## Crystals that contain zinc: calculated volume per atom and density of states near the Fermi level

The table lists the volume per atom and density of states near the Fermi level of 8 crystals that contain zinc, calculated with PBE+rVV10L in VASP 6.6.1. The mean atomic mass given for each crystal follows from its formula alone.

| crystal | volume per atom (Å³) | DOS within 0.2 eV of the Fermi level (states/eV per atom) | mean atomic mass (u) |
|---|---|---|---|
| Zn2BiBr (R3m) | 31.424 | 0.172 | 104.91 |
| SrZn2Sb2 (P-3m1) | 27.429 | 0.043 | 92.38 |
| ZnGeAs2 (R3m) | 23.383 | 0.170 | 71.96 |
| LaZn3Si2 (P6/mmm) | 18.253 | 0.459 | 65.20 |
| ZrZnP (P-62m) | 16.097 | 0.584 | 62.53 |
| ZnPt3 (Cu3Au type) | 15.000 | 0.890 | 162.66 |
| MnZnNi2 (Pmmm) | 12.011 | 0.440 | 59.43 |
| ZnNi3N (Pm-3m) | 10.580 | 0.667 | 51.09 |

Crystals with a higher density of states near the Fermi level generally have a smaller volume per atom, though not without exception. Compare ZrZnP and MnZnNi2: the density of states near the Fermi level is higher for ZrZnP (0.584 states/eV per atom as opposed to 0.440 states/eV per atom), yet the volume per atom of ZrZnP is larger, at 16.097 Å³ against 12.011 Å³. The density of states near the Fermi level ranges from 0.043 states/eV per atom for SrZn2Sb2 to 0.890 states/eV per atom for ZnPt3.